The table lists lattice parameter a and band gap for 7 crystals of space group Fm-3m that contain bromine, calculated with PBE+D3 in CP2K 2026.2. The mean atomic mass is not a calculated result. It follows from the formula.

```
crystal     mean atomic mass (u)  a (Å)  band gap (eV)
Cs2CaZnBr6                 85.07  11.08           2.41
Cs2InAuBr6                105.70  11.13           0.00
Cs2InCuBr6                 92.36  10.91           0.00
Cs2LiInBr6                 86.70  11.06           1.41
Rb2SnBr6                   85.45  10.85           0.95
Cs2InAgBr6                 96.79  11.16           0.22
Cs2AgSbBr6                 97.49  11.32           0.89
```

Crystals with a higher mean atomic mass mostly have a smaller band gap. The trend breaks for Cs2AgSbBr6 and Cs2InCuBr6. Although the mean atomic mass of Cs2AgSbBr6 is higher, at 97.49 u against 92.36 u, its band gap of 0.89 eV is larger than the 0.00 eV of Cs2InCuBr6. Cs2InCuBr6 0.00 eV, Cs2InAgBr6 0.22 eV, Cs2InAuBr6 0.00 eV. The band gap does not change in one direction down the group.

PBE+D3 usually gives band gaps that are smaller than measured.